Crystals of space group P-4m2: calculated Poisson's ratio and elastic constant C44

Using SevenNet, I obtained the Poisson's ratio and elastic constant C44 of 9 crystals of space group P-4m2 at the SevenNet-l3i5 level. These calculated values are listed in the table.

| crystal | Poisson's ratio | C44 (GPa) |
|---|---|---|
| Si3Ge | 0.28 | 50.93 |
| Al2SbAs | 0.33 | 27.43 |
| Li2VSe2 | 0.32 | 12.69 |
| MnCoNi3Pd3 | 0.34 | 88.83 |
| Si3Sn | 0.27 | 37.17 |
| Lu2O3 | 0.35 | 18.18 |
| VCo2MoSi2 | 0.39 | 46.86 |
| Y2O3 | 0.34 | 18.33 |
| Ge3Pb | 0.37 | 14.92 |

Of the crystals in the table, VCo2MoSi2 has the highest Poisson's ratio, 0.39, and Si3Sn has the lowest, 0.27. Knowing the Poisson's ratio of a crystal here gives no clear indication of its elastic constant C44.